# Computed band gaps of crystals of space group F-43m

The table below lists the band gaps of 8 crystals of space group F-43m, calculated with vdW-DF in SIESTA 5.4.2. Before these calculations, each structure was relaxed with PBE. The mean atomic mass in the table is not a calculated result but follows directly from the chemical formula.

```
crystal    band gap (eV)  mean atomic mass (u)
Al4CdCuO8            0.0                    29
BaCaYNbO6            3.0                    46
KSrTiBiO6            0.5                    48
BaCaYSbO6            3.6                    48
KSrZrBiO6            1.1                    52
BaCaYBiO6            2.1                    57
KSrHfBiO6            1.1                    61
Y4MgZnSe8            0.9                    77
```

The largest band gap in the set belongs to BaCaYSbO6 (3.6 eV), and the smallest belongs to Al4CdCuO8 (0.0 eV). Whatever the mean atomic mass, the band gap varies without any evident dependence on it in this set. Averaged over the 3 crystals that contain calcium, the band gap is 2.9 eV, against 0.7 eV for the rest.

The calculations leave open whether all of these crystals can be prepared, and some of them exist only as computed structures.